Crystals of space group Pm-3m that contain tungsten: density and lattice parameter a

For 11 crystals of space group Pm-3m that contain tungsten, density and lattice parameter a were calculated with PBEsol in VASP 6.6.1, and the table gives the results. The mean atomic mass is not a calculated result but follows from the formula.

```
crystal  density (g/cm³)  mean atomic mass (u)  a (Å)
CoNi3W8           15.161                 142.1   5.72
W3SnC             15.429                 136.4   4.19
GaW3N             15.489                 127.0   4.08
GaW3C             15.052                 126.7   4.12
TaW3C4            15.522                  97.6   4.37
Ta3WC4            14.906                  96.8   4.42
Hf3WC4            13.755                  95.9   4.52
NbW3C4            13.787                  86.6   4.37
Nb3WC4             9.822                  63.8   4.42
V3WC4              8.682                  48.1   4.19
Ti3WC4             7.856                  46.9   4.30
```

CoNi3W8 has the largest lattice parameter a in the table, 5.72 Å. The smallest belongs to GaW3N, with 4.08 Å. Density and lattice parameter a show no clear relation in this table. For CoNi3W8 and W3SnC the densities are nearly equal, 15.161 g/cm³ and 15.429 g/cm³, while the lattice parameters a differ clearly, 5.72 Å and 4.19 Å.